# Calculated defect formation energy, gap between filled and empty levels, maximum shift of a host atom and outward shift of the neighbours of point defects in crystals that contain molybdenum

We report the defect formation energy, gap between filled and empty levels, maximum shift of a host atom and outward shift of the neighbours of 13 point defects in crystals that contain molybdenum. Every value results from a calculation with r2SCAN+D3(BJ) in the unnamed code.

```json
[
  {"crystal": "W2Mo2Se3S5", "crystal structure": "P3m1", "defect": "Mo vacancy (site 2 of 2), cell of 35 atoms", "defect formation energy (eV)": 6.1, "gap between filled and empty levels (eV)": 0.0, "max. shift of a host atom (Å)": 0.18, "mean outward shift of neighbours (Å)": 0.03},
  {"crystal": "WMo3Se6S2", "crystal structure": "Cm", "defect": "Se vacancy (site 5 of 6), cell of 23 atoms", "defect formation energy (eV)": 3.2, "gap between filled and empty levels (eV)": 0.2, "max. shift of a host atom (Å)": 0.05, "mean outward shift of neighbours (Å)": -0.04},
  {"crystal": "W2Mo3Se7S3", "crystal structure": "Cm", "defect": "S-on-Mo antisite (next to 6 Se), cell of 30 atoms", "defect formation energy (eV)": 5.2, "gap between filled and empty levels (eV)": 0.2, "max. shift of a host atom (Å)": 0.15, "mean outward shift of neighbours (Å)": 0.06},
  {"crystal": "Mo4Se5S3", "crystal structure": "Cm", "defect": "Se vacancy (site 5 of 5), cell of 23 atoms", "defect formation energy (eV)": 3.2, "gap between filled and empty levels (eV)": 0.2, "max. shift of a host atom (Å)": 0.06, "mean outward shift of neighbours (Å)": -0.05},
  {"crystal": "Mo4TeSe4S3", "crystal structure": "Pm", "defect": "S vacancy (site 3 of 3), cell of 23 atoms", "defect formation energy (eV)": 3.7, "gap between filled and empty levels (eV)": 0.2, "max. shift of a host atom (Å)": 0.08, "mean outward shift of neighbours (Å)": -0.03},
  {"crystal": "WMo3S8", "crystal structure": "Pmm2", "defect": "S vacancy (site 4 of 4), cell of 23 atoms", "defect formation energy (eV)": 3.4, "gap between filled and empty levels (eV)": 0.3, "max. shift of a host atom (Å)": 0.04, "mean outward shift of neighbours (Å)": -0.03},
  {"crystal": "WMoS4", "crystal structure": "P-3m1", "defect": "S-on-W antisite, cell of 48 atoms", "defect formation energy (eV)": 6.1, "gap between filled and empty levels (eV)": 0.3, "max. shift of a host atom (Å)": 0.07, "mean outward shift of neighbours (Å)": 0.02},
  {"crystal": "WMo3Se8", "crystal structure": "P-6m2", "defect": "Se vacancy (site 3 of 4), cell of 35 atoms", "defect formation energy (eV)": 3.2, "gap between filled and empty levels (eV)": 0.3, "max. shift of a host atom (Å)": 0.07, "mean outward shift of neighbours (Å)": -0.02},
  {"crystal": "Mo2SeS3", "crystal structure": "Pm", "defect": "S vacancy (site 1 of 3), cell of 35 atoms", "defect formation energy (eV)": 3.4, "gap between filled and empty levels (eV)": 0.6, "max. shift of a host atom (Å)": 0.09, "mean outward shift of neighbours (Å)": -0.01},
  {"crystal": "WMoSe2S2", "crystal structure": "Pm", "defect": "S-on-Se antisite (site 4 of 4), cell of 24 atoms", "defect formation energy (eV)": -0.5, "gap between filled and empty levels (eV)": 0.9, "max. shift of a host atom (Å)": 0.03, "mean outward shift of neighbours (Å)": -0.02},
  {"crystal": "NbReMoS6", "crystal structure": "–", "defect": "S vacancy (next to 2 Mo and 1 Nb), sheet, cell of 26 atoms", "defect formation energy (eV)": 3.1, "gap between filled and empty levels (eV)": 1.0, "max. shift of a host atom (Å)": 0.08, "mean outward shift of neighbours (Å)": -0.02},
  {"crystal": "Mo2SBr2", "crystal structure": "Cmcm", "defect": "S vacancy (4-fold site), cell of 29 atoms", "defect formation energy (eV)": 3.4, "gap between filled and empty levels (eV)": 1.3, "max. shift of a host atom (Å)": 0.17, "mean outward shift of neighbours (Å)": -0.05},
  {"crystal": "WMo2S6", "crystal structure": "–", "defect": "Mo-on-W antisite, sheet, cell of 36 atoms", "defect formation energy (eV)": -0.2, "gap between filled and empty levels (eV)": 1.7, "max. shift of a host atom (Å)": 0.01, "mean outward shift of neighbours (Å)": 0.00}
]
```

A larger maximum shift of a host atom mostly goes with a higher defect formation energy in this set. Compared with the S vacancy in WMo3S8, the S vacancy in NbReMoS6 has a larger maximum shift of a host atom (0.08 Å against 0.04 Å), yet a lower defect formation energy (3.1 eV against 3.4 eV), contrary to the trend.

We treat the defects as neutral and take the pure elements as the source and sink of the exchanged atoms.